This table contains 11 crystals that contain copper. Their minimum optical phonon frequency, longitudinal speed of sound, shear modulus and bulk modulus were not taken from experiment but calculated with EAM in LAMMPS.

```
crystal      structure  min. optical phonon at Γ (cm⁻¹)  longitudinal speed of sound (km/s)  shear modulus (GPa)  bulk modulus (GPa)
TiCuW           P4/nmm                             99.8                               4.769                72.05                 146
Ta4Co7Cu          C2/m                             60.7                               4.692                69.56                 187
CoNi2Cu4          Imm2                             72.5                               5.034                66.19                 138
CuPd3           I4/mmm                            137.4                               4.662                49.38                 179
Cu2AgPt             P2                             54.7                               3.834                44.89                 133
NiCu7Ag2Pt2       Pmm2                             61.7                               3.783                37.11                 121
TiCu              P3m1                             55.7                               4.882                32.52                 101
CoCu2Ag           Cmmm                             64.7                               4.236                31.21                 123
Ti7CoCu8          Pmm2                             34.7                               4.760                30.86                 106
NiCu2Ag           P4mm                             91.2                               4.075                29.13                 113
Ti2Al2Cu           R3m                             63.0                               5.312                28.16                  84
```

The bulk modulus and the shear modulus largely increase together: the higher the shear modulus, the higher the bulk modulus in most cases. An exception to this tendency is TiCu: its shear modulus is higher than that of NiCu2Ag (32.52 GPa against 29.13 GPa), yet its bulk modulus is lower (101 GPa against 113 GPa).